For 16 films that contain oxygen, I calculated the minimum direct gap, ionisation energy and electron affinity with LDA in GPAW 26.7.0. The results are in the table below. For the structures themselves, I relied on an earlier relaxation with r2SCAN.

\begin{tabular}{lrrrrr}
\hline
crystal & crystal structure & film & minimum direct gap (eV) & ionisation energy (eV) & electron affinity (eV) \\
\hline
ZrHfO4(010) & Pmmn & 5.4 Å & 2.4 & 5.137 & 2.8 \\
MgGeO2(001) & Pnma & 10.1 Å & 2.0 & 5.661 & 3.9 \\
MgHf2O5(001) & Cmcm & 10.4 Å & 3.8 & 5.747 & 2.2 \\
LiGaO2(100) & Pna2\_1 & 8.1 Å & 2.0 & 5.997 & 4.1 \\
MgO(11-20) & wurtzite & 16.5 Å & 3.1 & 6.001 & 2.9 \\
SiGeO4(001) & P-42\_1m & 16.8 Å & 0.9 & 6.410 & 5.6 \\
TiSiO4(010) & Pmc2\_1 & 15.3 Å & 2.9 & 6.531 & 3.6 \\
Al4GeO8(001) & C2/m & 22.8 Å & 2.1 & 6.884 & 4.7 \\
SiO2(001) & C2/c & 13.7 Å & 2.1 & 7.075 & 5.0 \\
BaWO4(001) & I4\_1/a & 12.5 Å & 4.3 & 7.118 & 2.8 \\
TiO2(001) & Pbcn & 9.8 Å & 2.5 & 7.277 & 4.8 \\
PbO2(010) & Pbcn & 8.9 Å & 0.3 & 7.326 & 7.1 \\
Li2SO4(100) & P2\_1/c & 8.1 Å & 5.9 & 7.393 & 1.5 \\
GeSnO4(100) & P-42\_1m & 9.2 Å & 1.5 & 8.011 & 6.5 \\
GeO2(100) & rutile & 11.1 Å & 2.0 & 8.580 & 6.5 \\
Ta2O5(001) & C2/c & 8.0 Å & 2.9 & 8.600 & 5.7 \\
\hline
\end{tabular}

The minimum direct gap is largest for Li2SO4(100) and smallest for PbO2(010), at 5.9 eV and 0.3 eV. There is a general tendency for the electron affinity to be smaller where the minimum direct gap is larger. For Ta2O5(001) and MgGeO2(001) the tendency is reversed. The minimum direct gap is 2.9 eV for Ta2O5(001) and 2.0 eV for MgGeO2(001), while the electron affinity is 5.7 eV and 3.9 eV, so that the electron affinity of Ta2O5(001) is larger despite its larger minimum direct gap.